**Change in volume per atom and gap between filled and empty levels of yttrium-doped crystals**

Here you find 7 yttrium-doped crystals, each with its change in volume per atom and gap between filled and empty levels. These numbers come from rVV10 calculations run in the unnamed plane-wave code.

```
crystal   crystal structure                     defect  change in volume (%)  gap between filled and empty levels (eV)
ScInTe3              Cmc2_1  Y-doped, cell of 30 atoms                   1.4                                     0.317
InSe                    R3m  Y-doped, cell of 28 atoms                   0.8                                     0.042
GeSb2Te4                R3m  Y-doped, cell of 28 atoms                   0.5                                     0.288
ZrHf3S8               P-3m1  Y-doped, cell of 36 atoms                   0.5                                     0.000
Sb2Te3                 R-3m  Y-doped, cell of 35 atoms                   0.5                                     0.292
SnS2              CdI2 type  Y-doped, cell of 27 atoms                  -0.3                                     0.000
ThBaBr6                Pmma  Y-doped, cell of 32 atoms                  -0.5                                     0.000
```

The largest change in volume per atom in the table belongs to Y-doped ScInTe3, with 1.4 %, and the smallest to Y-doped ThBaBr6, with -0.5 %. Crystals with a larger change in volume per atom mostly have a larger gap between filled and empty levels as well. An exception: Y-doped InSe has a change in volume per atom of 0.8 % and Y-doped Sb2Te3 one of 0.5 %, so the change in volume per atom of Y-doped InSe is larger. Even so, the gap between filled and empty levels of Y-doped InSe (0.042 eV) is smaller than that of Y-doped Sb2Te3 (0.292 eV). The 3 crystals that contain tellurium have a mean change in volume per atom of 0.8 %, while the others average 0.1 %.